**Crystals that contain antimony compared by density and elastic constant C12**

Below are 8 crystals that contain antimony. For each, the table gives density and elastic constant C12, calculated with MACE-MPA-0 in MACE 0.3.16.

```
crystal	structure	density (g/cm³)	C12 (GPa)
Na3SbO4	P-43n	3.39	20.08
GeSb2Te2Se2	R-3m	6.32	30.57
MgZnPb2Sb4	I-4	5.90	35.30
AlIn2Sb2N	P3m1	5.34	38.27
GdY3Ni4Sb4	P-43m	7.30	53.04
Mg3GaAu3Sb	R3m	8.50	91.79
Mn2BiSbO6	R3	6.89	135.74
Ti3SbO2	P-3m1	6.49	155.84
```

Ti3SbO2 has the highest elastic constant C12 in the table, at 155.84 GPa. Na3SbO4 has the lowest elastic constant C12, at 20.08 GPa. There is a tendency here. Crystals with a higher elastic constant C12 mostly show a higher density too.

Take AlIn2Sb2N and GeSb2Te2Se2. AlIn2Sb2N has the higher elastic constant C12, 38.27 GPa against 30.57 GPa. But its density is lower, 5.34 g/cm³ against 6.32 g/cm³. Group the crystals by whether they contain oxygen. There are 3 that do, with a mean elastic constant C12 of 103.89 GPa. The others have a mean of 49.79 GPa.